Calculations with r2SCAN+D3(BJ)-ATM in the unnamed code were performed for 9 single layers that contain sulfur, and the resulting work function and mean nearest-neighbour distance are collected in the table below.

```
crystal     work function (eV)  mean nearest-neighbour distance (Å)
ReMoS4                   4.590                               2.3809
Nb2PdSe2S4               5.444                               2.4270
TaSnS4                   5.588                               2.4865
TaNbSb2S8                5.594                               2.4868
NbSbS4                   5.661                               2.4945
NbSnS4                   5.744                               2.4979
TaWS4                    5.976                               2.4221
VWS4                     5.980                               2.3612
TaS2                     6.060                               2.4690
```

Of the crystals listed, NbSnS4 has the largest mean nearest-neighbour distance, at 2.4979 Å, and VWS4 the smallest, at 2.3612 Å. In this set of crystals, the mean nearest-neighbour distance shows no clear dependence on the work function.